Set out below are the band gap, minimum optical phonon frequency and maximum zone-centre phonon frequency without LO shift of 13 crystals of three elements. Every value was calculated with GPAW 26.7.0, using PBE.

| crystal | band gap (eV) | min. optical phonon at Γ (cm⁻¹) | max. phonon at Γ, no LO shift (cm⁻¹) |
|---|---|---|---|
| Sn4Se3S (Pm-3m) | 0.0 | −88.97 | 90 |
| Ba4Se3O (Pm-3m) | 1.4 | −150.79 | 135 |
| GeSnTe2 (Cm) | 0.4 | 60.79 | 147 |
| GeSnSe2 (R3m) | 0.3 | 57.31 | 174 |
| CaCd2As2 (P-3m1) | 0.2 | 61.58 | 178 |
| NaLiSe2 (P6_3/mmc) | 0.2 | −40.51 | 261 |
| AlGaBi2 (P3m1) | 0.0 | 27.89 | 270 |
| Na3Li3Bi2 (P3m1) | 0.2 | 32.50 | 292 |
| Sr2ClF3 (R3m) | 5.8 | 65.38 | 313 |
| Ti2AlCu (Pmmm) | 0.0 | 153.12 | 332 |
| TaWC2 (P4/mmm) | 0.0 | 113.43 | 607 |
| ScAlN2 (R-3m) | 0.8 | 207.47 | 668 |
| TaGaC2 (P6_3mc) | 0.6 | 56.13 | 823 |

Within this table, the maximum zone-centre phonon frequency without LO shift and the band gap show no clear relation to one another. One should expect band gaps from PBE to come out somewhat smaller than measured ones. As is customary, imaginary phonon frequencies appear in the table as negative numbers. Any such value indicates that the structure in question is not stable as it stands.